### Calculated volume per atom and density of crystals that contain silicon

For this screening we calculated the volume per atom and density of 14 crystals that contain silicon using PBEsol as implemented in the unnamed code, and the results are collected in the table. Unlike the other columns, the mean atomic mass is taken straight from the formula.

| crystal | structure | volume per atom (Å³) | mean atomic mass (u) | density (g/cm³) |
|---|---|---|---|---|
| W4Si7 | Cmc2_1 | 14.3 | 85 | 9.87 |
| Ru2Si | I4/mcm | 13.0 | 77 | 9.84 |
| TaSi2 | P6_422 | 14.3 | 79 | 9.19 |
| TaSi2 | P3_212 | 14.3 | 79 | 9.18 |
| ZrSi3 | Cu3Au type | 15.4 | 44 | 4.73 |
| TiSi | Pm | 14.5 | 38 | 4.35 |
| Si2Ge | P-3m1 | 20.8 | 43 | 3.42 |
| SiC3 | P1 | 8.2 | 16 | 3.25 |
| SiC | R3m | 10.3 | 20 | 3.22 |
| Si7Sn | P-43m | 21.6 | 39 | 3.03 |
| Si7Ge | P-43m | 20.3 | 34 | 2.75 |
| Si7Ge | R3m | 20.4 | 34 | 2.74 |
| SiS2 | I-42d | 22.3 | 31 | 2.29 |
| SiO2 | I-42d | 15.2 | 20 | 2.19 |

Sorting the table by density shows that the mean atomic mass mostly increases along with it, in the sense that a higher density tends to go with a higher mean atomic mass. An exception to this trend shows up with SiC3 and Si7Ge (R3m). Although SiC3 has the higher density of the two (3.25 g/cm³ against 2.74 g/cm³), its mean atomic mass is lower, at 16 u against 34 u.

Si7Ge (R3m) falls behind SiC3 in density because its atoms take up more space, 20.4 Å³ per atom compared with 8.2 Å³. That more than makes up for their greater mass. We also see an exception in SiC compared with Si7Ge (P-43m). At 3.22 g/cm³, SiC has a higher density than Si7Ge (P-43m) (2.75 g/cm³), but a lower mean atomic mass (20 u against 34 u). Si7Ge (P-43m) is the less dense of the two even though its atoms are heavier. The reason is that they take up more room, with a volume per atom of 20.3 Å³ against 10.3 Å³ for SiC. The highest density belongs to W4Si7 and the lowest density to SiO2, with 9.87 g/cm³ and 2.19 g/cm³ respectively.